### Distance to the site's neighbours and substitution energy of bismuth-doped crystals

This table lists the distance to the site's neighbours and substitution energy of 13 bismuth-doped crystals. All values were calculated with PET-OMat-S in UPET.

```
crystal   crystal structure                             defect  mean distance to neighbours (Å)  substitution energy (eV)
ScTaO4                 P2/c         Bi-doped, cell of 24 atoms                             2.14                     7.688
Zn3SeS2                P3m1         Bi-doped, cell of 48 atoms                             2.64                     2.959
TaS2                      –  Bi-doped, sheet, cell of 36 atoms                             2.70                     3.404
MoS2                      –  Bi-doped, sheet, cell of 36 atoms                             2.73                     5.338
Pd2Si          antifluorite         Bi-doped, cell of 24 atoms                             2.74                     2.333
TaSnS4                    –  Bi-doped, sheet, cell of 36 atoms                             2.79                     2.391
NiS               rock salt         Bi-doped, cell of 28 atoms                             2.81                     0.489
Cd2TeSe                P3m1         Bi-doped, cell of 36 atoms                             2.83                     1.799
MgCdTe2                P3m1         Bi-doped, cell of 36 atoms                             2.84                     1.721
GeSb2Se4                  –  Bi-doped, sheet, cell of 28 atoms                             2.84                     1.177
ScAuSn         half-Heusler         Bi-doped, cell of 24 atoms                             2.91                     0.801
HgCdTe2               P-4m2         Bi-doped, cell of 32 atoms                             3.06                     1.129
WMoTe4                    –  Bi-doped, sheet, cell of 36 atoms                             3.21                     2.410
```

Of the crystals listed, Bi-doped WMoTe4 has the largest distance to the site's neighbours (3.21 Å) and Bi-doped ScTaO4 the smallest (2.14 Å). The substitution energy and the distance to the site's neighbours mostly move in opposite directions: a higher substitution energy usually comes with a smaller distance to the site's neighbours. Compare Bi-doped WMoTe4 with Bi-doped NiS. Although Bi-doped WMoTe4 has the higher substitution energy (2.410 eV, against 0.489 eV), its distance to the site's neighbours of 3.21 Å is larger than the 2.81 Å of Bi-doped NiS. If you separate the 3 crystals that contain tantalum from the others, their mean distance to the site's neighbours is 2.54 Å, against 2.86 Å for the remainder.